**A survey of density, minimum optical phonon frequency, elastic constant C44 and transverse speed of sound in crystals that contain gold**

Calculations with PBEsol in VASP supplied the density, minimum optical phonon frequency, elastic constant C44 and transverse speed of sound for the 6 crystals that contain gold listed here.

<table>
<tr><th>crystal</th><th>structure</th><th>density (g/cm³)</th><th>min. optical phonon at Γ (cm⁻¹)</th><th>C44 (GPa)</th><th>transverse speed of sound (km/s)</th></tr>
<tr><td>TaAu</td><td>P4/mmm</td><td>18.5</td><td>107.9</td><td>130</td><td>2.10</td></tr>
<tr><td>Mn2CoAu</td><td>P4/mmm</td><td>11.2</td><td>123.2</td><td>111</td><td>2.34</td></tr>
<tr><td>AuRhSn2</td><td>P-3m1</td><td>11.0</td><td>84.2</td><td>54</td><td>1.86</td></tr>
<tr><td>Ca2AuP</td><td>Heusler</td><td>5.8</td><td>82.8</td><td>27</td><td>2.46</td></tr>
<tr><td>Au2HgSiTe4</td><td>I-42m</td><td>7.8</td><td>17.4</td><td>24</td><td>1.42</td></tr>
<tr><td>InAuS2</td><td>R-3m</td><td>6.6</td><td>63.9</td><td>6</td><td>1.50</td></tr>
</table>

A higher transverse speed of sound usually goes along with a higher minimum optical phonon frequency, although the pattern is not strict. One departure from the rule concerns Ca2AuP and TaAu. Although Ca2AuP has the higher transverse speed of sound (2.46 km/s, compared with 2.10 km/s), its minimum optical phonon frequency of 82.8 cm⁻¹ is lower than the 107.9 cm⁻¹ of TaAu. The spread in transverse speed of sound is bounded by Au2HgSiTe4, at 1.42 km/s, and Ca2AuP, at 2.46 km/s.